### Crystals that contain oxygen compared by shear modulus, electronic permittivity, isotopically pure lattice thermal conductivity at 300 K and maximum zone-centre phonon frequency without LO shift

This table gives calculated shear modulus, electronic permittivity, isotopically pure lattice thermal conductivity at 300 K and maximum zone-centre phonon frequency without LO shift of 11 crystals that contain oxygen. The calculations were done with PBEsol in the unnamed code.

| crystal | shear modulus (GPa) | electronic relative permittivity | lattice thermal conductivity at 300 K, single isotopes (W/(m K)) | max. phonon at Γ, no LO shift (cm⁻¹) |
|---|---|---|---|---|
| HfO2 (P4_2/nmc) | 70 | 5.2 | 4.3 | 662.77 |
| AlInO3 (R32) | 90 | 4.2 | 8.4 | 666.53 |
| HfSiSn2O8 (Cmmm) | 110 | 4.5 | 10.6 | 795.51 |
| CaTi2PbO6 (Pmm2) | 39 | 5.6 | 3.3 | 748.67 |
| HfO2 (Pca2_1) | 114 | 5.1 | 11.4 | 725.52 |
| GeO2 (Pbcn) | 133 | 4.6 | 26.9 | 783.68 |
| MgGaInO4 (Imma) | 67 | 3.9 | 15.2 | 626.49 |
| Si3GeO8 (C2/m) | 187 | 3.7 | 42.9 | 897.18 |
| Ga2O3 (C2/m) | 73 | 4.2 | 16.3 | 734.40 |
| Hf2SiSnO8 (Immm) | 100 | 4.5 | 12.0 | 805.09 |
| Zr3HfO8 (C222) | 40 | 4.4 | 10.1 | 785.17 |

For most crystals, the higher the shear modulus, the higher the isotopically pure lattice thermal conductivity at 300 K. AlInO3 and MgGaInO4 go against this. AlInO3 has the higher shear modulus (90 GPa against 67 GPa), yet its isotopically pure lattice thermal conductivity at 300 K, 8.4 W/(m K), is lower than that of MgGaInO4, 15.2 W/(m K).